Calculated volume per atom, maximum zone-centre phonon frequency without LO shift and Poisson's ratio of crystals that contain iodine

Calculations with SevenNet-0, carried out in SevenNet 0.13.0, provide the volume per atom, maximum zone-centre phonon frequency without LO shift and Poisson's ratio of the 13 crystals that contain iodine listed below.

```json
[
  {"crystal": "Bi4PIO4 (C2/m)", "volume per atom (Å³)": 19.78, "max. phonon at Γ, no LO shift (cm⁻¹)": 417, "Poisson's ratio": 0.264},
  {"crystal": "Cs2LiLaI6 (Fm-3m)", "volume per atom (Å³)": 46.37, "max. phonon at Γ, no LO shift (cm⁻¹)": 143, "Poisson's ratio": 0.323},
  {"crystal": "CsCdI3 (cubic perovskite)", "volume per atom (Å³)": 44.09, "max. phonon at Γ, no LO shift (cm⁻¹)": 80, "Poisson's ratio": 0.319},
  {"crystal": "Bi4SbIO4 (C2/m)", "volume per atom (Å³)": 21.86, "max. phonon at Γ, no LO shift (cm⁻¹)": 360, "Poisson's ratio": 0.263},
  {"crystal": "CsRbPdIBr5 (Imm2)", "volume per atom (Å³)": 36.92, "max. phonon at Γ, no LO shift (cm⁻¹)": 196, "Poisson's ratio": 0.376},
  {"crystal": "FeAsI (Pmn2_1)", "volume per atom (Å³)": 19.40, "max. phonon at Γ, no LO shift (cm⁻¹)": 277, "Poisson's ratio": 0.329},
  {"crystal": "CsRb3I2Br2 (I4/mmm)", "volume per atom (Å³)": 50.35, "max. phonon at Γ, no LO shift (cm⁻¹)": 80, "Poisson's ratio": 0.387},
  {"crystal": "Ba2IN (R-3m)", "volume per atom (Å³)": 32.40, "max. phonon at Γ, no LO shift (cm⁻¹)": 285, "Poisson's ratio": 0.325},
  {"crystal": "Ti2INF2 (Pmmm)", "volume per atom (Å³)": 15.77, "max. phonon at Γ, no LO shift (cm⁻¹)": 529, "Poisson's ratio": 0.291},
  {"crystal": "RbNa2BiI6 (Fm-3m)", "volume per atom (Å³)": 53.01, "max. phonon at Γ, no LO shift (cm⁻¹)": 128, "Poisson's ratio": 0.350},
  {"crystal": "Sr2I2O (Cmmm)", "volume per atom (Å³)": 31.57, "max. phonon at Γ, no LO shift (cm⁻¹)": 332, "Poisson's ratio": 0.332},
  {"crystal": "MnHI (P6_3/mmc)", "volume per atom (Å³)": 25.71, "max. phonon at Γ, no LO shift (cm⁻¹)": 2060, "Poisson's ratio": 0.283},
  {"crystal": "RbLi2BiI6 (Fm-3m)", "volume per atom (Å³)": 53.19, "max. phonon at Γ, no LO shift (cm⁻¹)": 210, "Poisson's ratio": 0.378}
]
```

In general, crystals with a higher Poisson's ratio also have a larger volume per atom, although the relation is not strict. This does not hold for FeAsI and CsCdI3. The Poisson's ratio is 0.329 for FeAsI and 0.319 for CsCdI3, whereas the volume per atom is 19.40 Å³ for FeAsI and 44.09 Å³ for CsCdI3, so that the volume per atom of FeAsI is smaller.

A second exception is given by Ti2INF2 and Bi4SbIO4. Of the two, the higher Poisson's ratio belongs to Ti2INF2 (0.291, against 0.263 for Bi4SbIO4), while its volume per atom of 15.77 Å³ is nonetheless smaller than the 21.86 Å³ of Bi4SbIO4. At 0.387, the Poisson's ratio of CsRb3I2Br2 is the highest in this set. That of Bi4SbIO4, at 0.263, is the lowest.